Calculations with PBE in the unnamed code were carried out for 18 crystals of space group R3, and the resulting maximum atomic spin moment and lattice parameter a are collected below. The mean atomic mass is not a result of the calculations but follows from the formula. Whether each of these crystals can actually be made is not established by such calculations, and some exist only on paper.

```
crystal        max. spin moment of an atom (μB)  mean atomic mass (u)   a (Å)
Co3NiO6                                    0.80                 33.15  4.8286
VAlNi2O6                                   1.48                 29.13  4.9356
TiVMn2O6                                   3.82                 30.47  5.0854
Cu4SiGeSn2O12                              0.67                 39.22  5.1325
HfTiNi2O6                                  1.55                 43.97  5.2045
Al2FeBiO6                                  3.78                 41.48  5.2079
TiCo2SnO6                                  2.48                 38.04  5.2134
Ti3InO6                                    0.71                 35.44  5.2515
AlFe2BiO6                                  3.49                 44.36  5.2547
TiMn2SnO6                                  4.05                 37.24  5.2854
NiSbO3                                     1.44                 45.69  5.3331
CoSbO3                                     2.31                 45.74  5.3856
Hf2FeAgO6                                  3.79                 61.67  5.4972
TiIn3O6                                    0.21                 48.83  5.5153
MnBiO3                                     3.77                 62.38  5.6014
Mg2ZrVS6                                   1.02                 38.31  6.3131
Co3RuSi4                                   0.30                 48.78  6.3840
Co3RuSi3Ge                                 0.32                 54.34  6.4216
```

No clear relation between the lattice parameter a and the maximum atomic spin moment is found in this table. A mean maximum atomic spin moment of 3.88 μB is obtained for the 3 crystals that contain manganese, compared with 1.62 μB for the rest.